For 12 crystals of space group P6_3mc, the mean nearest-neighbour distance and density below were calculated with PBEsol in GPAW. The mean atomic mass needs no calculation of the crystal. The formula gives it.

```
crystal,mean atomic mass (u),mean nearest-neighbour distance (Å),density (g/cm³)
WSiC2,58.99,1.93,8.5
Cd3Te2Se,111.90,2.71,5.8
CuS,47.80,2.23,4.7
Ga2InP3,57.86,2.40,4.3
ZnPbS2,84.17,2.44,5.5
TiTaAlC,66.95,2.30,8.0
BeAuSb,109.25,2.46,9.2
ZnO,40.69,1.97,5.7
Na6ZnS4,30.14,2.58,2.4
Li6ZnS4,21.39,2.37,2.2
K6ZnS4,38.93,2.79,2.3
LuAuSn,163.55,2.81,12.3
```

Crystals with a higher density mostly have a higher mean atomic mass. An exception: WSiC2 has a higher density than Cd3Te2Se (8.5 g/cm³ against 5.8 g/cm³), and still its mean atomic mass of 58.99 u is lower than that of Cd3Te2Se, 111.90 u. Density is mean atomic mass over volume per atom. The atoms of Cd3Te2Se are heavier than those of WSiC2, but its volume per atom, 31.863 Å³ against 11.542 Å³, is larger by more, so Cd3Te2Se is the less dense. Cd3Te2Se and ZnO have nearly the same density (5.8 g/cm³ and 5.7 g/cm³), but their mean atomic mass differs clearly: 111.90 u against 40.69 u. Across Li6ZnS4 2.2 g/cm³, Na6ZnS4 2.4 g/cm³, K6ZnS4 2.3 g/cm³, where one element moves down its group, the density shows no steady trend.